Computed effective hole mass and band gap for a set of crystals of space group Cm that contain selenium

For 8 crystals of space group Cm that contain selenium we collect here the effective hole mass and band gap, obtained from calculations with PBE+D3(BJ) in SIESTA. Unlike the other columns, the mean atomic mass is not calculated but read off from the formula.

```
crystal       hole mass (mₑ)  mean atomic mass (u)  band gap (eV)
Si2SeS3                  1.5                  38.6          2.293
Al2GaSe2S                0.4                  52.3          1.228
Al3In3Se4S2              0.4                  67.1          1.068
Al3GaTeSe3               0.4                  64.4          1.054
Sn3Se2S4                 1.1                  71.4          0.862
AlGaIn2TeSe3             0.2                  86.4          0.683
Sn5Se7S3                 0.7                  82.8          0.601
Cd6Te3Se2S               0.2                 103.9          0.457
```

In this set, no crystal exceeds Si2SeS3 in band gap (2.293 eV), and none falls below Cd6Te3Se2S (0.457 eV). The band gap and the mean atomic mass broadly run against each other: where the band gap is larger, the mean atomic mass is usually lower. Compare Al3In3Se4S2 with Al3GaTeSe3. Although Al3In3Se4S2 has the larger band gap (1.068 eV versus 1.054 eV), its mean atomic mass of 67.1 u is higher than that of Al3GaTeSe3, which is 64.4 u. With PBE+D3(BJ), calculated band gaps tend to be smaller than the measured ones. Whether every crystal listed here can be made is not something these calculations can answer, and some are known only on paper.